### Calculated Young's modulus and band gap across crystals of three elements

Below are 8 crystals of three elements. For each one the table gives the Young's modulus and band gap, as calculated with rev-vdW-DF2 in CP2K.

```
crystal,structure,Young's modulus (GPa),band gap (eV)
Ti3InC,Pm-3m,225.7,0.0
TaMoSe4,P-6m2,69.2,0.0
LiIn2Ir,Heusler,99.2,0.0
PtSnS4,P-3m1,67.9,0.5
As2SeS2,Cm,53.6,0.8
WMo3S8,P6_3/mmc,105.0,0.8
Al3SbAs2,Imm2,90.2,1.2
Na4HF3,Pm-3m,70.8,5.3
```

No clear pattern connects Young's modulus with band gap across the table.